The calculations covered 11 arsenic vacancies in crystals that contain arsenic. They were done in MACE with MACE-MPA-0. The table records the defect formation energy, maximum shift of a host atom and outward shift of the neighbours for each.

```json
[
  {"crystal": "CdAs2O6", "crystal structure": "P-31m", "defect": "As vacancy, cell of 26 atoms", "defect formation energy (eV)": 11.200, "max. shift of a host atom (Å)": 0.118, "mean outward shift of neighbours (Å)": 0.06},
  {"crystal": "La2AlCo2As", "crystal structure": "P4mm", "defect": "As vacancy, cell of 23 atoms", "defect formation energy (eV)": 3.518, "max. shift of a host atom (Å)": 0.139, "mean outward shift of neighbours (Å)": 0.03},
  {"crystal": "Sb2AsS2", "crystal structure": "C2/m", "defect": "As vacancy, cell of 29 atoms", "defect formation energy (eV)": 0.938, "max. shift of a host atom (Å)": 1.103, "mean outward shift of neighbours (Å)": -0.14},
  {"crystal": "Ga2BiAs", "crystal structure": "P-4m2", "defect": "As vacancy, cell of 31 atoms", "defect formation energy (eV)": 1.686, "max. shift of a host atom (Å)": 0.687, "mean outward shift of neighbours (Å)": -0.60},
  {"crystal": "InAs", "crystal structure": "wurtzite", "defect": "As vacancy, +2% biaxial strain in the (0001) plane, cell of 35 atoms", "defect formation energy (eV)": 1.520, "max. shift of a host atom (Å)": 0.498, "mean outward shift of neighbours (Å)": -0.49},
  {"crystal": "Ca3VAs2C", "crystal structure": "P-6m2", "defect": "As vacancy, cell of 27 atoms", "defect formation energy (eV)": 0.527, "max. shift of a host atom (Å)": 0.153, "mean outward shift of neighbours (Å)": 0.01},
  {"crystal": "AlGaAsP", "crystal structure": "Pmm2", "defect": "As vacancy, cell of 31 atoms", "defect formation energy (eV)": 2.959, "max. shift of a host atom (Å)": 0.470, "mean outward shift of neighbours (Å)": -0.37},
  {"crystal": "Ga2AsN", "crystal structure": "Cm", "defect": "As vacancy (site 1 of 4), cell of 31 atoms", "defect formation energy (eV)": 1.312, "max. shift of a host atom (Å)": 0.344, "mean outward shift of neighbours (Å)": -0.09},
  {"crystal": "GaInAs2", "crystal structure": "P3m1", "defect": "As vacancy (site 3 of 6), cell of 47 atoms", "defect formation energy (eV)": 2.397, "max. shift of a host atom (Å)": 1.023, "mean outward shift of neighbours (Å)": -0.36},
  {"crystal": "Al2In3As5", "crystal structure": "Cm", "defect": "As vacancy (site 1 of 5), cell of 29 atoms", "defect formation energy (eV)": 2.128, "max. shift of a host atom (Å)": 0.637, "mean outward shift of neighbours (Å)": -0.50},
  {"crystal": "GaAs", "crystal structure": "zinc blende", "defect": "As vacancy, cell of 31 atoms", "defect formation energy (eV)": 1.861, "max. shift of a host atom (Å)": 0.465, "mean outward shift of neighbours (Å)": -0.46}
]
```

The As vacancy in CdAs2O6 had the largest outward shift of the neighbours in the table, 0.06 Å. The As vacancy in Ga2BiAs had the smallest, −0.60 Å. A larger outward shift of the neighbours generally went with a smaller maximum shift of a host atom. This was a tendency, not a strict rule. Compare the As vacancy in Sb2AsS2 with the As vacancy in InAs. The outward shift of the neighbours of the As vacancy in Sb2AsS2 was −0.14 Å, that of the As vacancy in InAs was −0.49 Å. The maximum shift of a host atom came to 1.103 Å and 0.498 Å. So the maximum shift of a host atom of the As vacancy in Sb2AsS2 was larger, against the tendency.